Listed here are 7 crystals that contain germanium together with their density, volume per atom and band gap, which were computed with PBE using CP2K.

| crystal | density (g/cm³) | volume per atom (Å³) | band gap (eV) |
|---|---|---|---|
| HfGeN2O (Cm) | 6.147 | 15.945 | 2.4 |
| La2SiGeO7 (Cm) | 4.718 | 15.696 | 4.2 |
| YNi2Ge2 (I4/mmm) | 7.093 | 16.460 | 0.0 |
| NiIr3Si2Ge2 (Fmm2) | 12.264 | 14.162 | 0.0 |
| Si3Ge4 (R3m) | 3.974 | 22.373 | 0.4 |
| TaSi3Ge2C2 (Cm) | 6.261 | 14.404 | 0.0 |
| Ge3TeSeS (Cm) | 5.084 | 24.853 | 0.5 |

In general, a larger band gap goes along with a lower density in this set. This is not without exceptions. HfGeN2O, whose band gap of 2.4 eV is larger than that of Si3Ge4 (0.4 eV), has a density of 6.147 g/cm³, which is higher than the 3.974 g/cm³ of Si3Ge4.